Point defects in crystals that contain titanium: maximum gap near the Fermi level and maximum atomic spin moment

Below are the maximum gap near the Fermi level and maximum atomic spin moment of 9 point defects in crystals that contain titanium. The values are results of PBEsol calculations carried out with VASP.

```
crystal     crystal structure                        defect  max. gap near the Fermi level (eV)  max. spin moment of an atom (μB)
Sr2ZrTiO6                I4/m     P-doped, cell of 40 atoms                                 0.9                             0.305
Ba2TiSnO6               Fm-3m                       4.17% P                                 1.4                             0.309
PbTiO3                   P4mm                        25% In                                 0.8                             0.383
HfTi3O8                    Pm     N-doped, cell of 24 atoms                                 2.2                             0.448
HfTiO4               P2_12_12  Ti vacancy, cell of 23 atoms                                 2.3                             0.561
TiSi2O6                  C222    Ta-doped, cell of 36 atoms                                 3.4                             0.569
Mg2TiGeO6                  R3    Cu-doped, cell of 40 atoms                                 1.9                             0.607
BaSrTi2O6                  Pm                       12.5% V                                 1.3                             0.720
ZrTi2Pb3O9                 Pm    Fe-doped, cell of 30 atoms                                 0.9                             3.035
```

Comparing the maximum atomic spin moment with the maximum gap near the Fermi level for these crystals gives no clear relation. The Ti vacancy in HfTiO4 and Ta-doped TiSi2O6 have nearly the same maximum atomic spin moment (0.561 μB and 0.569 μB) but clearly different maximum gaps near the Fermi level (2.3 eV and 3.4 eV).